### Computed values of lattice parameter c and mean nearest-neighbour distance for crystals of space group R3c

In the following table I have gathered the lattice parameter c and mean nearest-neighbour distance of 10 crystals of space group R3c, which were obtained from r2SCAN+rVV10 calculations carried out in the unnamed plane-wave code.

| crystal | c (Å) | mean nearest-neighbour distance (Å) |
|---|---|---|
| AlInS3 | 16.844 | 2.418 |
| MgPbO3 | 14.268 | 2.063 |
| MgHfO3 | 14.159 | 2.030 |
| LiNbO3 | 13.839 | 1.910 |
| LiTaO3 | 13.765 | 1.932 |
| BiFeO3 | 13.735 | 2.012 |
| MgTiO3 | 13.692 | 1.887 |
| GaBiO3 | 13.632 | 2.000 |
| ScAlO3 | 13.099 | 1.906 |
| MgSiO3 | 12.393 | 1.801 |

Crystals with a larger mean nearest-neighbour distance tend to have a larger lattice parameter c as well, although this is a general tendency and not a strict rule. One exception can be seen when comparing BiFeO3 with LiNbO3. Although BiFeO3 has the larger mean nearest-neighbour distance (2.012 Å against 1.910 Å), its lattice parameter c of 13.735 Å is smaller than that of LiNbO3, which is 13.839 Å.